We consider here 9 crystals that contain gallium, whose formation energy and band gap were computed with optB88-vdW in SIESTA 5.4.2 and are listed in the table that follows.

```
crystal      structure  formation energy (eV/atom)  band gap (eV)
AlGa3In2As6         Cm                      -0.341           0.00
GaInAs2           P3m1                      -0.257           0.00
Ga2In2SbAs3        R3m                      -0.202           0.00
TaGa            P4/mmm                      -0.053           0.00
AlGaInAs3         P3m1                      -0.371           0.00
GaAgTeSe           R3m                      -0.034           0.00
GaBiTeSe2           Cm                      -0.377           0.37
AlGaInN3          C2/m                      -0.508           1.00
YAlGaN3           C2/m                      -1.224           1.52
```

A higher formation energy tends to go with a smaller band gap in this table. The formation energy is highest for GaAgTeSe, with -0.034 eV/atom, and lowest for YAlGaN3, with -1.224 eV/atom.